For 15 crystals of space group Pmm2 that contain sulfur, the table gives the mean nearest-neighbour distance and density. These are calculated values, obtained with Stillinger-Weber in LAMMPS 22 Jul 2025. The mean atomic mass is not a result of the calculations. It follows directly from the formula.

```
crystal      mean nearest-neighbour distance (Å)  density (g/cm³)  mean atomic mass (u)
Hg4Te2SeS                                 2.6356              8.1                   146
ZnHg3Se2S2                                2.4848              7.3                   111
Cd3HgTe3S                                 2.6695              6.3                   119
Zn3HgSe2S2                                2.4116              5.7                    77
Cd4Te2SeS                                 2.6367              5.7                   102
Cd3TeSeS                                  2.5986              5.6                    96
Cd4Se3S                                   2.5760              5.5                    90
ZnCd2TeSeS                                2.5425              5.4                    88
Cd6Te2SeS3                                2.6024              5.4                    92
Zn3CdTeSe2S                               2.4562              5.3                    78
Zn4Te2SeS                                 2.4719              5.2                    78
Zn4TeSe2S                                 2.4575              5.1                    72
Cd4SeS3                                   2.5380              5.1                    78
ZnCd3SeS3                                 2.4585              4.9                    72
Zn2Cd2SeS3                                2.4235              4.8                    66
```

If you sort the crystals by mean nearest-neighbour distance, the mean atomic mass mostly increases along with it, though a few crystals break the pattern. The trend does not hold for Cd4Se3S and ZnHg3Se2S2. With 2.5760 Å against 2.4848 Å, Cd4Se3S has the larger mean nearest-neighbour distance, and still its mean atomic mass, at 90 u, is lower than that of ZnHg3Se2S2, at 111 u. The mean nearest-neighbour distance is largest for Cd3HgTe3S, with 2.6695 Å, and smallest for Zn3HgSe2S2, with 2.4116 Å. Along Zn4Te2SeS 2.4719 Å, Cd4Te2SeS 2.6367 Å, Hg4Te2SeS 2.6356 Å, where one element moves down its group, the mean nearest-neighbour distance shows no steady trend. With almost equal mean nearest-neighbour distance (2.6356 Å for Hg4Te2SeS, 2.6367 Å for Cd4Te2SeS), these two still differ clearly in mean atomic mass: 146 u against 102 u.